For 11 crystals that contain indium, we calculated mean nearest-neighbour distance, density and formation energy with r2SCAN, using the unnamed plane-wave code. The results are given in the following table. The mean atomic mass listed in the table is not a calculated result. It follows directly from the chemical formula.

```
crystal       structure  mean nearest-neighbour distance (Å)  density (g/cm³)  mean atomic mass (u)  formation energy (eV/atom)
In4Ni6AuPd         Pmm2                                 2.54            9.428                  92.9                       -0.06
Al7In            P4/mmm                                 2.84            3.674                  38.0                        0.09
In3Ru2Pb           Pmna                                 2.76            9.635                 125.6                        0.00
La12Mg2InPb          P1                                 3.40            6.235                 127.3                       -0.21
Sc2AlInO6         P-6m2                                 2.00            4.654                  32.8                       -3.10
LiIn5Se8          F-43m                                 2.63            5.513                  86.6                       -0.78
In4Cu            I4/mmm                                 3.00            7.734                 104.6                        0.06
Ba2YInTe5        Cmc2_1                                 3.03            5.535                 124.0                       -1.58
In2GeTe           I-42d                                 2.70            5.448                 107.5                       -0.25
AlGa2InSbAs3         Cm                                 2.50            5.081                  78.5                       -0.40
ScAl6InN8            Cm                                 1.91            3.924                  27.1                       -1.39
```

The mean atomic mass and the mean nearest-neighbour distance tend to rise together: a higher mean atomic mass usually comes with a larger mean nearest-neighbour distance. An exception is found in In4Ni6AuPd and Al7In. The mean atomic mass is 92.9 u for In4Ni6AuPd and 38.0 u for Al7In, so In4Ni6AuPd has the higher mean atomic mass, while its mean nearest-neighbour distance, 2.54 Å, is smaller than that of Al7In, 2.84 Å. At the upper end of the mean nearest-neighbour distance column stands La12Mg2InPb with 3.40 Å. At the lower end stands ScAl6InN8 with 1.91 Å.